# Calculated mean nearest-neighbour distance, formation energy and band gap, crystals of space group Pmmm that contain oxygen

The table lists the mean nearest-neighbour distance, formation energy and band gap of 7 crystals of space group Pmmm that contain oxygen. All values were calculated with r2SCAN in the unnamed plane-wave code.

```
crystal     mean nearest-neighbour distance (Å)  formation energy (eV/atom)  band gap (eV)
MgZnCd2O4                                2.2547                       -1.62          0.594
Ba2ScCu3O7                               2.0447                       -1.99          0.000
Ba2YCu3O7                                2.0726                       -2.05          0.000
Ti2GeSnO8                                1.9445                       -2.54          1.889
TiSnO4                                   1.9899                       -2.56          2.228
BaSrHfSnO6                               2.2245                       -3.06          4.263
ZrHfTa2O8                                2.0473                       -3.21          0.000
```

The mean nearest-neighbour distance ranged from 1.9445 Å for Ti2GeSnO8 to 2.2547 Å for MgZnCd2O4. In this set, the formation energy did not follow the mean nearest-neighbour distance in any clear way. With almost equal mean nearest-neighbour distances, 2.0447 Å for Ba2ScCu3O7 and 2.0473 Å for ZrHfTa2O8, the two crystals still differed clearly in formation energy: -1.99 eV/atom against -3.21 eV/atom. Some of the crystals listed here exist only on paper. The calculations did not establish whether each of them can be made.